Calculated density of states near the Fermi level, net spin moment per atom and work function of films with (0001) faces that contain cobalt

The table below summarises the density of states near the Fermi level, net spin moment per atom and work function of 19 films with (0001) faces that contain cobalt. All values were obtained from PBE calculations performed in GPAW 26.7.0.

```
crystal         crystal structure                     film  DOS within 0.2 eV of the Fermi level (states/eV per atom)  net moment per atom (μB)  work function (eV)
MgCoCu(0001)                    –  13 Å, Mg at the surface                                                      0.707                       0.5               4.214
Co2Cu(0001)                     –  12 Å, Cu at the surface                                                      0.732                       1.1               4.881
FeCoPt(0001)                    –  12 Å, Pt at the surface                                                      0.765                       1.5               5.208
CoCuAg(0001)                    –  13 Å, Ag at the surface                                                      0.815                       0.6               4.817
FeCoPd(0001)                    –  12 Å, Pd at the surface                                                      0.838                       1.5               4.934
CoCu2(0001)                 P-3m1                   12.7 Å                                                      0.852                       0.5               4.860
Al2Co3(0001)                    –  10 Å, Al at the surface                                                      0.882                       0.9               3.998
Co(0001)                        –  14 Å, Co at the surface                                                      0.888                       1.7               4.981
CoCuAu(0001)                    –  13 Å, Au at the surface                                                      0.932                       0.6               5.088
CoNiRe6(0001)                   –   9 Å, Co at the surface                                                      0.972                       0.1               5.293
Co5Ir2(0001)                    –  14 Å, Ir at the surface                                                      1.019                       1.3               5.394
Fe4CoNi2(0001)               R-3m                    5.7 Å                                                      1.037                       2.1               3.728
Co3Ir2(0001)                    –  10 Å, Ir at the surface                                                      1.091                       1.1               5.387
Co2Rh(0001)                     –  12 Å, Rh at the surface                                                      1.108                       1.3               5.168
Co3W(0001)               P6_3/mmc                    4.1 Å                                                      1.185                       0.5               4.948
Ti2Co(0001)                     –  14 Å, Co at the surface                                                      1.219                       0.4               4.114
Co3Ir(0001)              P6_3/mmc                    6.2 Å                                                      1.257                       1.4               5.094
Co2Ru(0001)             CdI2 type                   18.7 Å                                                      1.518                       1.0               4.950
Co2Ag(0001)                     –   7 Å, Co at the surface                                                      1.942                       1.2               4.830
```

The net spin moment per atom is largest for Fe4CoNi2(0001), at 2.1 μB, and smallest for CoNiRe6(0001), at 0.1 μB. The net spin moment per atom and the work function do not appear to be related in any systematic way here. A mean net spin moment per atom of 1.7 μB is obtained for the 3 crystals that contain iron, as opposed to 0.9 μB for the rest of the set.